Table of band gap and density for crystals that contain calcium

We calculate the band gap and density of 10 crystals that contain calcium with optB88-vdW, using CP2K 2026.2, and collect the results below.

```
crystal      structure  band gap (eV)  density (g/cm³)
CaC2            I4/mmm          1.492             2.24
CaTl         CsCl type          0.000             7.04
CaZrIn10Rh2       Pmmm          0.000             7.58
CaLa2Zr          P-3m1          0.000             4.96
Ca3BiN           Pm-3m          0.355             4.81
CaF2          fluorite          7.205             3.14
CaCd         CsCl type          0.000             4.56
CaYScTe2Se2       P2/m          0.646             4.71
Ca2PI             R-3m          1.702             3.33
CaAs3             C2/m          0.000             4.62
```

Crystals with a larger band gap mostly have a lower density. Ca3BiN and CaCd go the other way. Ca3BiN has the larger band gap, 0.355 eV against 0.000 eV, and still its density is higher, 4.81 g/cm³ against 4.56 g/cm³. CaZrIn10Rh2 has the highest density in the table, at 7.58 g/cm³, and CaC2 the lowest, at 2.24 g/cm³.